Computed longitudinal speed of sound and density for crystals that contain lithium

For 10 crystals that contain lithium I have computed the longitudinal speed of sound and density with PBE, using SIESTA 5.4.2. The results are collected in the table below.

```
crystal                longitudinal speed of sound (km/s)  density (g/cm³)
Li2O (antifluorite)                                   9.1             1.93
RbLiS (P6_3/mmc)                                      4.2             2.67
Li2MgSb (P4/mmm)                                      4.9             3.33
LiMgSn (half-Heusler)                                 3.7             3.65
CaLiAlAg (F-43m)                                      3.9             3.73
Li4I3Br (Pm-3m)                                       3.3             3.95
LiAl2Rh (Heusler)                                     6.3             4.89
NaLiNb2O4 (P-3m1)                                     7.0             5.52
Li2HfN2 (P-3m1)                                       6.3             7.17
NaLiTa2O4 (P-3m1)                                     5.6             9.02
```

The highest density in the table belongs to NaLiTa2O4 and the lowest to Li2O. Between density and longitudinal speed of sound the table shows no evident connection.